# The surface energy and mean nearest-neighbour distance of films with (111) faces

The table lists the surface energy and mean nearest-neighbour distance of 10 films with (111) faces, calculated with MEAM in LAMMPS.

| crystal | crystal structure | film | surface energy (J/m²) | mean nearest-neighbour distance (Å) |
|---|---|---|---|---|
| Ir(111) | fcc | 19.9 Å | 2.84 | 2.7153 |
| Fe(111) | bcc | 5.7 Å | 2.53 | 2.3778 |
| Ti2Ni(111) | antifluorite | 6.8 Å | 2.34 | 2.4564 |
| Fe3Pt(111) | Cu3Au type | 6.5 Å | 2.32 | 2.5786 |
| FePt3(111) | Cu3Au type | 4.5 Å | 2.10 | 2.6647 |
| NiPt3(111) | Cu3Au type | 6.7 Å | 1.68 | 2.6720 |
| Ni(111) | fcc | 8.1 Å | 1.60 | 2.4661 |
| Cu3Pd(111) | Cu3Au type | 6.3 Å | 1.30 | 2.5223 |
| Cu(111) | fcc | 16.5 Å | 1.17 | 2.5323 |
| Al(111) | fcc | 20.9 Å | 0.63 | 2.8600 |

No clear connection between the mean nearest-neighbour distance and the surface energy can be read from this table. No crystal in the table has a mean nearest-neighbour distance above that of Al(111), which is 2.8600 Å, and none has one below that of Fe(111), which is 2.3778 Å.